### Calculated band gaps of crystals of space group P3m1 that contain oxygen

The table lists the band gaps of 7 crystals of space group P3m1 that contain oxygen, calculated with r2SCAN in VASP 6.6.1. The crystal structures were relaxed beforehand with PBEsol. Unlike the other columns, the mean atomic mass is not a result of the calculations but of the formula.

| crystal | mean atomic mass (u) | band gap (eV) |
|---|---|---|
| InAuO2 | 85.95 | 0.00 |
| AgSbSeO | 81.15 | 0.00 |
| AgSbTeO | 93.31 | 0.00 |
| AgSbSO | 69.42 | 0.92 |
| TiSi2SnO8 | 29.23 | 4.16 |
| ScAlO3 | 23.99 | 4.33 |
| Zr2SiGeO8 | 34.26 | 4.46 |

Mean atomic mass and band gap mostly run opposite: a higher mean atomic mass usually means a smaller band gap. Counterexample: Zr2SiGeO8 and TiSi2SnO8. Mean atomic mass: 34.26 u and 29.23 u. Band gap: 4.46 eV and 4.16 eV. So Zr2SiGeO8 has the higher mean atomic mass and yet the larger band gap. The 3 crystals that contain antimony have a mean band gap of 0.31 eV, the others one of 3.24 eV.